For 8 films that contain iron, net spin moment per atom and density of states near the Fermi level were calculated with PBE in CP2K 2026.2. The table sums up what came out. We did not relax the structures in this step. That had already been done with PBEsol.

```
crystal           crystal structure                     film  net moment per atom (μB)  DOS within 0.2 eV of the Fermi level (states/eV per atom)
Al2Fe3Co5(110)                    –  10 Å, Al at the surface                       1.5                                                       0.49
V2Mn5Fe3B10(100)                  –    7 Å, V at the surface                       0.8                                                       0.60
MgFeRh2(110)                      –   8 Å, Mg at the surface                       1.1                                                       0.64
Fe2Ni(100)                     C2/m                    6.1 Å                       2.0                                                       0.83
FeMo(010)                      Cmme                    8.3 Å                       1.2                                                       0.85
Fe6AuPt(111)                      –   8 Å, Au at the surface                       2.1                                                       1.09
FeCo3(111)               Cu3Au type                    4.0 Å                       1.9                                                       1.29
FeRu2Pb(110)                Heusler                    4.4 Å                       0.7                                                       1.46
```

The net spin moment per atom is largest for Fe6AuPt(111), at 2.1 μB, and smallest for FeRu2Pb(110), at 0.7 μB. Knowing the net spin moment per atom of a crystal here tells you little about its density of states near the Fermi level.